Computed Fermi velocity, volume per atom and formation energy of crystals of three elements

Below are the Fermi velocity, volume per atom and formation energy of 13 crystals of three elements. Every value was computed with AM05 using SIESTA.

<table>
<tr><th>crystal</th><th>structure</th><th>mean Fermi velocity (×10⁵ m/s)</th><th>volume per atom (Å³)</th><th>formation energy (eV/atom)</th></tr>
<tr><td>InAgSb2</td><td>C2/m</td><td>10.27</td><td>24.676</td><td>0.138</td></tr>
<tr><td>InAgSn2</td><td>C2/m</td><td>10.94</td><td>24.170</td><td>0.052</td></tr>
<tr><td>YCdAu2</td><td>Heusler</td><td>7.32</td><td>19.947</td><td>−0.693</td></tr>
<tr><td>YHfRu2</td><td>P4/mmm</td><td>7.05</td><td>17.672</td><td>−0.506</td></tr>
<tr><td>InCuAg2</td><td>I-4m2</td><td>13.13</td><td>16.413</td><td>0.017</td></tr>
<tr><td>HfWSi</td><td>I4mm</td><td>4.35</td><td>16.373</td><td>−0.286</td></tr>
<tr><td>CdSiN2</td><td>R-3m</td><td>2.48</td><td>15.203</td><td>0.307</td></tr>
<tr><td>NbNiSi</td><td>half-Heusler</td><td>3.16</td><td>14.737</td><td>−0.414</td></tr>
<tr><td>AgRhRu2</td><td>P3m1</td><td>3.64</td><td>14.204</td><td>0.166</td></tr>
<tr><td>WSiGe</td><td>I4mm</td><td>5.01</td><td>14.177</td><td>−0.222</td></tr>
<tr><td>Co2NCl</td><td>P3m1</td><td>1.34</td><td>12.243</td><td>−0.074</td></tr>
<tr><td>WMoN2</td><td>P3m1</td><td>3.72</td><td>11.577</td><td>−0.346</td></tr>
<tr><td>AlWN2</td><td>P3m1</td><td>2.47</td><td>11.039</td><td>−0.756</td></tr>
</table>

InCuAg2 has the highest Fermi velocity in the table, at 13.13 ×10⁵ m/s, while Co2NCl has the lowest Fermi velocity, at 1.34 ×10⁵ m/s. On the whole, crystals with a higher Fermi velocity also have a larger volume per atom, though the trend is not strict. One exception is WSiGe against CdSiN2: WSiGe has the higher Fermi velocity (5.01 ×10⁵ m/s against 2.48 ×10⁵ m/s), yet its volume per atom is smaller, at 14.177 Å³ compared with 15.203 Å³. Averaged over the 3 entries that contain indium, the Fermi velocity comes to 11.45 ×10⁵ m/s, against 4.05 ×10⁵ m/s for the remaining crystals.